**Crystals that contain carbon: Fermi velocities**

We calculated the Fermi velocities for 7 crystals that contain carbon, using LDA in Quantum ESPRESSO 7.5, and collected the results in the table that follows. The geometries used here come from an earlier relaxation with PBE. The mean atomic mass column is different from the others, since it comes straight from the formula rather than from any calculation.

```
crystal  structure  mean Fermi velocity (×10⁵ m/s)  mean atomic mass (u)
TaSiSnC       Pmm2                            3.45                    85
CrMoC2      P4/mmm                            3.04                    43
Tl2CO         P3m1                            4.04                   109
HfWC2         R-3m                            5.99                    97
NbC      rock salt                            8.00                    52
GeSn2C        P3m1                            4.15                    81
TaMoC2      P4/mmm                            6.77                    75
```

Knowing the mean atomic mass of a crystal here doesn't tell you much about its Fermi velocity, since the two aren't related in any obvious way. Of all the crystals here, the Fermi velocity is highest for NbC (8.00 ×10⁵ m/s) and lowest for CrMoC2 (3.04 ×10⁵ m/s).